Results for films with (001) faces: work function and net spin moment per atom

For 10 films with (001) faces, work function and net spin moment per atom were calculated with PBEsol using VASP 6.6.1. The results are given below. The crystal structures were relaxed beforehand with PBE.

```
crystal	crystal structure	film	work function (eV)	net moment per atom (μB)
Cr3S4(001)	C2/m	16.2 Å	5.2	1.2
Ni(001)	fcc	21.1 Å	5.0	0.6
Fe(001)	bcc	12.7 Å	4.0	2.5
Ti2Fe(001)	–	12 Å, Fe at the surface	4.2	0.7
Fe2CoNi(001)	Cmcm	6.2 Å	4.9	2.0
VO2(001)	rutile	4.3 Å	5.0	0.1
SrMgFeO4(001)	–	12 Å, Mg at the surface	4.7	0.5
Cr5Co2(001)	–	10 Å, Co at the surface	4.5	0.4
MnSi(001)	P2_13	9.1 Å	4.3	0.8
SrFePbO4(001)	–	12 Å, Pb at the surface	3.7	0.5
```

Net spin moment per atom ranges from 0.1 μB for VO2(001) to 2.5 μB for Fe(001). No clear relation between net spin moment per atom and work function is seen in this table.